Films with (110) faces: electron affinity, minimum direct gap and ionisation energy

Calculations with HSE06@PBE, carried out in GPAW, provide the electron affinity, minimum direct gap and ionisation energy of the 16 films with (110) faces listed in the table below. The crystal structures used in these calculations had previously been relaxed with PBEsol.

| crystal | crystal structure | film | electron affinity (eV) | minimum direct gap (eV) | ionisation energy (eV) |
|---|---|---|---|---|---|
| GaP(110) | zinc blende | 13.5 Å | 4.14 | 2.4 | 5.742 |
| AlP(110) | zinc blende | 7.7 Å | 4.16 | 2.6 | 6.256 |
| BPC2(110) | P222_1 | 5.7 Å | 4.24 | 0.5 | 4.716 |
| GaAs(110) | zinc blende | 12.1 Å | 3.76 | 1.6 | 5.262 |
| RbH(110) | rock salt | 6.3 Å | 0.89 | 3.1 | 3.769 |
| ZnO(110) | zinc blende | 6.5 Å | 4.49 | 3.0 | 7.512 |
| BeTe(110) | zinc blende | 5.9 Å | 3.98 | 2.6 | 5.794 |
| HfGeTe4(110) | Cmc2_1 | 3.8 Å | 3.53 | 1.9 | 5.367 |
| Cs3I2Br(110) | P4/mmm | 12.5 Å | 1.15 | 4.6 | 5.737 |
| Li4PC2N3(110) | Amm2 | 4.0 Å | 1.41 | 4.1 | 5.487 |
| C(110) | diamond | 20.1 Å, H-capped | 0.83 | 2.7 | 3.502 |
| SnC(110) | zinc blende | 5.3 Å, H-capped | 2.09 | 3.3 | 5.155 |
| SiGe(110) | zinc blende | 13.8 Å, H-capped | 3.28 | 1.5 | 4.786 |
| GeSnO4(110) | I4_1md | 9.2 Å | 6.06 | 3.4 | 9.437 |
| MgSiP2(110) | I-42d | 8.1 Å | 4.04 | 1.8 | 5.863 |
| InP(110) | zinc blende | 8.3 Å | 3.65 | 2.0 | 5.617 |

The largest electron affinity in the table belongs to GeSnO4(110), at 6.06 eV, while the smallest is that of C(110), at 0.83 eV. Crystals with a higher ionisation energy tend to have a larger electron affinity as well, although the relation is not strict. Cs3I2Br(110) departs from this tendency: its ionisation energy is higher than that of BPC2(110) (5.737 eV against 4.716 eV), yet its electron affinity is smaller (1.15 eV against 4.24 eV). A similar ionisation energy, 5.794 eV for BeTe(110) and 5.737 eV for Cs3I2Br(110), does not imply a similar electron affinity: the values are 3.98 eV and 1.15 eV.